Calculated values of lattice parameter c, phonon-limited resistivity at 300 K and lattice parameter b follow for 7 crystals of space group Fmmm that contain silicon. Method: r2SCAN. Program: unnamed code.

```
crystal    c (Å)  resistivity from phonons at 300 K (μΩ cm)  b (Å)
TaMoSi    8.6059                                         62   8.46
HfMoSi    8.9793                                         51   8.44
TaNbSi    8.7476                                         41   8.74
ZrTaSi    9.1608                                         27   8.79
NbW2Si6  13.7120                                         17   7.92
TaW2Si6  13.7063                                         17   7.91
W2MoSi6  13.6110                                         12   7.81
```

The trend is negative. Crystals whose phonon-limited resistivity at 300 K is higher usually show a smaller lattice parameter c. NbW2Si6 and W2MoSi6 go against this. NbW2Si6 has the higher phonon-limited resistivity at 300 K (17 μΩ cm against 12 μΩ cm), yet its lattice parameter c is larger: 13.7120 Å against 13.6110 Å. The lattice parameter c ranges from 8.6059 Å for TaMoSi to 13.7120 Å for NbW2Si6. Mean lattice parameter c: 13.6764 Å for the 3 crystals that contain tungsten, 8.8734 Å for the rest.